Computed band gaps across crystals that contain germanium

Calculated with r2SCAN in the unnamed code, the band gaps of 6 crystals that contain germanium are collected in the table below. All calculations use structures previously relaxed with PBEsol. Unlike the other columns, the mean atomic mass follows directly from the formula.

```
crystal     structure  mean atomic mass (u)  band gap (eV)
GeSnSb2Te5         Cm                119.21          0.000
Pt2Si2Ge       I4/mmm                103.79          0.000
FeGe            P2_13                 64.24          0.000
Ge3Sn3N8           Pm                 49.01          1.134
Si3Ge              Cm                 39.22          0.666
Si3Ge3N8          P-6                 29.59          3.737
```

Where the band gap is larger, the mean atomic mass is usually lower. Ge3Sn3N8 and Si3Ge run against this tendency: Ge3Sn3N8 has the larger band gap (1.134 eV against 0.666 eV), yet its mean atomic mass is higher, 49.01 u against 39.22 u.